Using Quantum ESPRESSO and PBE, the work function and density of states near the Fermi level were calculated for 10 films with (110) faces, as listed in the table below.

| crystal | crystal structure | film | work function (eV) | DOS within 0.2 eV of the Fermi level (states/eV per atom) |
|---|---|---|---|---|
| ZrN(110) | rock salt | 16.3 Å | 2.8 | 0.4 |
| HfC(110) | – | 10 Å, Hf at the surface | 3.5 | 0.3 |
| LiAg(110) | – | 11 Å, Li at the surface | 3.5 | 0.3 |
| Sn(110) | I4/mmm | 5.0 Å | 4.2 | 0.4 |
| WSiGe(110) | – | 12 Å, Ge at the surface | 4.3 | 0.6 |
| AlCu(110) | – | 10 Å, Al at the surface | 4.5 | 0.3 |
| TiRu(110) | CsCl type | 10.9 Å | 4.5 | 0.7 |
| NbMo(110) | – | 9 Å, Nb at the surface | 4.5 | 0.7 |
| MnAlAu2(110) | Heusler | 6.8 Å | 4.5 | 0.5 |
| Ni4Mo(110) | I4/m | 8.1 Å | 4.6 | 1.3 |

Of all the crystals listed, Ni4Mo(110) comes out with the largest work function (4.6 eV), while ZrN(110) has the smallest (2.8 eV). Crystals with a higher density of states near the Fermi level mostly have a larger work function as well. It does not hold for ZrN(110) and AlCu(110). Here the crystal with the higher density of states near the Fermi level, ZrN(110) (0.4 states/eV per atom against 0.3 states/eV per atom), is also the one whose work function is smaller (2.8 eV against 4.5 eV).